## Mean nearest-neighbour distance, effective electron mass and refractive index for a set of crystals that contain tin

Calculations with r2SCAN in the unnamed code gave the mean nearest-neighbour distance, effective electron mass and refractive index of 9 crystals that contain tin, which are collected in this table.

```
crystal             structure  mean nearest-neighbour distance (Å)  electron mass (mₑ)  long-wavelength refractive index
Cd2SiSnP4                 I-4                                2.370               0.140                              3.18
BaSnO3       cubic perovskite                                2.237               0.193                              2.09
SnO2                   rutile                                2.059               0.216                              2.03
Si2GeSn3N8                 Cm                                1.912               0.250                              2.52
Si3Sn3N8                   Cc                                1.802               0.338                              2.22
Si6GeSn5N16                P1                                1.792               0.353                              2.19
Si3Ge2SnN8                 Cc                                1.766               0.359                              2.12
Si3GeSn2N8                 Cc                                1.780               0.378                              2.16
Li2SnF6                  P321                                1.961               0.775                              1.45
```

The largest effective electron mass in the table, 0.775 mₑ, was found for Li2SnF6. The smallest, 0.140 mₑ, was found for Cd2SiSnP4. In most cases, a larger effective electron mass went with a smaller mean nearest-neighbour distance. One counterexample was Li2SnF6, whose effective electron mass of 0.775 mₑ was larger than that of Si6GeSn5N16, at 0.353 mₑ. Its mean nearest-neighbour distance, 1.961 Å, was nevertheless larger than the 1.792 Å found for Si6GeSn5N16.